## The distance to the site's neighbours and change in volume per atom of point defects in crystals that contain gold

The table lists the distance to the site's neighbours and change in volume per atom of 10 point defects in crystals that contain gold, calculated with CHGNet 0.3.0 in the chgnet package.

| crystal | crystal structure | defect | mean distance to neighbours (Å) | change in volume (%) |
|---|---|---|---|---|
| AgAu2Pt3 | C2 | 8.33% Li | 2.8703 | −0.444 |
| AuSn | NiAs type | 6.25% Ag | 2.9729 | −0.045 |
| CuAuO | Cmme | Pb-doped, cell of 24 atoms | 2.4397 | 5.594 |
| LuAu | CsCl type | 12.5% Zr | 3.0335 | −0.930 |
| CrAuO2 | R-3m | 14.3% Zn | 1.9701 | −0.400 |
| ZnAu3 | Cmce | 8.33% In | 2.9858 | 2.891 |
| KNa2AuO2 | Pnnm | 12.5% Cl | 2.7836 | 10.824 |
| Au | fcc | 3.7% Ga | 2.9021 | −0.519 |
| MgAuSb | I-4m2 | Si-doped, −2% biaxial strain in the (001) plane, cell of 24 atoms | 2.5859 | −2.019 |
| CuAuSn8 | C222 | Mn-doped, cell of 40 atoms | 2.7497 | −1.153 |

Of the crystals listed, LuAu with 12.5% Zr has the largest distance to the site's neighbours, at 3.0335 Å, and CrAuO2 with 14.3% Zn the smallest distance to the site's neighbours, at 1.9701 Å. The values of distance to the site's neighbours and change in volume per atom in the table appear unrelated.

The distance to the site's neighbours hardly separates KNa2AuO2 with 12.5% Cl from Mn-doped CuAuSn8, at 2.7836 Å and 2.7497 Å, while the change in volume per atom does, at 10.824 % and −1.153 %. The 3 crystals that contain oxygen have a mean distance to the site's neighbours of 2.3978 Å, the others one of 2.8715 Å.